Using SevenNet 0.13.0 with SevenNet-0, the elastic constant C13 and volume per atom were calculated for each of 11 crystals of space group P3m1, and the table records the results.

```
crystal    C13 (GPa)  volume per atom (Å³)
NbSi2C3       133.53                 11.65
ZnCuO2         96.67                 12.06
Al2GaN3        95.50                 11.00
GeSnCO         79.86                 16.03
HfTiSO         70.01                 13.75
BaSiCO         69.56                 16.32
MnFe2Co        64.23                 10.73
LiGa2AgO4      59.67                 12.71
MgZn2SeS2      37.73                 22.32
HgCdSe2        32.24                 30.46
Cd2TeS         29.22                 31.11
```

In this set, the volume per atom ranged from 10.73 Å³ for MnFe2Co to 31.11 Å³ for Cd2TeS. Crystals with a higher elastic constant C13 mostly had a smaller volume per atom, though the tendency was not strict. One exception was ZnCuO2. Its elastic constant C13 of 96.67 GPa was higher than the 64.23 GPa of MnFe2Co, but its volume per atom of 12.06 Å³ was larger than the 10.73 Å³ of MnFe2Co. We also recorded an exception for GeSnCO against LiGa2AgO4. With elastic constant C13 values of 79.86 GPa and 59.67 GPa, GeSnCO was the one with the higher elastic constant C13, but its volume per atom (16.03 Å³) was larger than that of LiGa2AgO4 (12.71 Å³). The 3 crystals that contain sulfur had a mean volume per atom of 22.39 Å³, against 15.12 Å³ for the rest.